A comparison of heat capacity at 300 K and formation energy across crystals of space group I4mm

The following table gives calculated values of heat capacity at 300 K and formation energy for 11 crystals of space group I4mm. All values were obtained with PET-OMAD-S in UPET.

| crystal | isobaric heat capacity at 300 K (J/(K·mol of atoms)) | formation energy (eV/atom) |
|---|---|---|
| ZrIrSi3 | 22.9 | −0.62 |
| Ti2NbCN2 | 18.5 | −1.43 |
| K4Li4TeS3 | 23.7 | −1.19 |
| K4Li4Se3S | 23.8 | −1.23 |
| K4Li4Te3S | 24.0 | −1.10 |
| VSiGe | 22.5 | −0.35 |
| WSiGe | 22.8 | −0.22 |
| K4Li4SeS3 | 23.5 | −1.25 |
| CaIrSi3 | 22.9 | −0.68 |
| LaIrSi3 | 23.1 | −0.89 |
| Sr4H4Br3Cl | 19.5 | −1.53 |

Within this set of crystals, the heat capacity at 300 K does not appear to depend on the formation energy in any systematic way. WSiGe stands at the upper end of the range, with a formation energy of −0.22 eV/atom, and Sr4H4Br3Cl at the lower end, with −1.53 eV/atom.